For 6 crystals of space group Fm-3m, the table gives onset of strong absorption, density and lattice parameter a as calculated with PBEsol in VASP.

```
crystal    onset of absorption above 10 per μm (eV)  density (g/cm³)   a (Å)
LaTaSn2O6                                     2.520              6.9  8.5605
TaInSn2O6                                     2.971              7.7  8.1609
ScTaSn2O6                                     2.988              7.0  8.0788
TaAlSn2O6                                     3.003              7.6  7.7886
Ba2HfTiO6                                     3.099              7.4  8.1121
Sr2TaAlO6                                     4.405              6.8  7.7780
```

Looking at the onset of strong absorption alone, the range runs from 2.520 eV for LaTaSn2O6 to 4.405 eV for Sr2TaAlO6. In most cases, the lattice parameter a is smaller where the onset of strong absorption is higher. Against the trend, the lattice parameter a of Ba2HfTiO6 (8.1121 Å) is larger than that of ScTaSn2O6 (8.0788 Å), even though the onset of strong absorption of Ba2HfTiO6 is higher, 3.099 eV against 2.988 eV.

Whether every crystal here can actually be made is not shown by these calculations. Some are known only on paper.